For 10 crystals of space group P6_3/mmc, the mean nearest-neighbour distance and density were calculated with r2SCAN+rVV10 using VASP 6.6.1. The results are collected in the following table. Mean atomic masses are included for reference. They follow from the formula and are not outputs of the calculations.

```
crystal  mean atomic mass (u)  mean nearest-neighbour distance (Å)  density (g/cm³)
LiSe                    42.96                                2.579              3.7
Ti2AlN                  34.18                                2.262              4.4
Sn                     118.71                                2.825              5.7
Se2C                    56.65                                2.304              5.7
SnSe2                   92.22                                2.787              6.1
NbSe2                   83.62                                2.602              6.2
NiSe2                   72.21                                2.397              6.3
RuSe2                   86.34                                2.492              7.0
TaSe2                  112.96                                2.598              8.3
Ir                     192.22                                2.721             22.4
```

A higher mean atomic mass mostly goes together with a larger mean nearest-neighbour distance in this table. One departure from the trend concerns NiSe2 and LiSe. With a mean atomic mass of 72.21 u, NiSe2 lies above LiSe at 42.96 u, but its mean nearest-neighbour distance, 2.397 Å, is smaller than that of LiSe, 2.579 Å. The largest mean nearest-neighbour distance in the table belongs to Sn (2.825 Å), the smallest to Ti2AlN (2.262 Å).